## Calculated birefringence, mean nearest-neighbour distance and density for crystals that contain oxygen

Here are 10 crystals that contain oxygen together with their birefringence, mean nearest-neighbour distance and density. These values are calculated, not measured: the method is PBE, and the program is VASP.

| crystal | birefringence, extraordinary less ordinary index | mean nearest-neighbour distance (Å) | density (g/cm³) |
|---|---|---|---|
| Ba2CaWO6 (I4/m) | 0.0163 | 2.15 | 6.5 |
| ZrSiO4 (P321) | 0.0123 | 1.77 | 2.4 |
| SiO2 (P6_322) | 0.0068 | 1.62 | 2.0 |
| TlClO4 (F-43m) | 0.0000 | 1.77 | 4.3 |
| ZnO (zinc blende) | 0.0000 | 2.00 | 5.5 |
| SiGeO4 (F-43m) | 0.0000 | 1.64 | 2.4 |
| CO2 (Fd-3m) | 0.0000 | 1.37 | 2.3 |
| PbZrO3 (cubic perovskite) | 0.0000 | 2.27 | 7.8 |
| SiO2 (P4_12_12) | -0.0034 | 1.62 | 2.2 |
| Ba2SrHf4SnO12 (I4/mmm) | -0.0177 | 2.25 | 8.0 |

In this set of crystals, knowing the density tells us little about the birefringence. The birefringence ranges from -0.0177 for Ba2SrHf4SnO12 up to 0.0163 for Ba2CaWO6.